We calculate the mean nearest-neighbour distance, band gap and density of 19 crystals that contain oxygen with LDA, using Quantum ESPRESSO 7.5, and collect the results in the table below. The mean atomic mass is not a calculated result. It follows from the formula.

```
crystal,structure,mean atomic mass (u),mean nearest-neighbour distance (Å),band gap (eV),density (g/cm³)
PbO,rock salt,112,2.56,0.0,11.0
BaWO4,I4_1/a,64,1.94,4.6,6.7
InAgO2,P6_3/mmc,64,2.07,0.4,7.5
LaAlPbO4,I4mm,62,2.07,2.3,8.3
LaInO3,P3m1,60,2.23,1.6,7.3
SrO,P6_3/mmc,52,2.42,2.6,4.5
VWO4,Cmmm,50,1.91,0.0,8.3
Sr2HfTiO6,P4mm,50,2.06,2.6,6.6
Ba2ScGaO4F2,I4/mmm,49,2.15,3.5,6.2
HfTiO4,Pc,48,1.90,2.9,7.7
La2AlFeO6,Fm-3m,46,2.02,0.0,7.3
RbScO2,R-3m,41,2.29,3.2,4.9
Sc2GaInO6,R3,37,2.00,3.4,5.6
Na3AgO2,R-3m,35,2.06,1.4,3.1
SrCaVO4,I4mm,35,2.01,0.0,4.9
BSbO4,I4_1/amd,33,1.57,1.8,6.1
CaCdC2O6,R-3,27,1.48,3.7,4.0
Mg3ZnO4,P4/mmm,25,2.08,2.8,4.6
MgSiO3,R3c,20,1.80,5.9,4.1
```

As a rule, where the mean atomic mass is higher, the density is higher too. The tendency does not hold for BaWO4 and VWO4. With 64 u against 50 u, BaWO4 has the higher mean atomic mass, yet its density (6.7 g/cm³) is lower than that of VWO4 (8.3 g/cm³). Although BaWO4 has the heavier atoms, it has the lower density. Its volume per atom of 15.902 Å³, against 9.972 Å³ for VWO4, more than makes up for the extra mass.

Compared with measurement, LDA usually gives slightly smaller volumes. The densities are then slightly too high.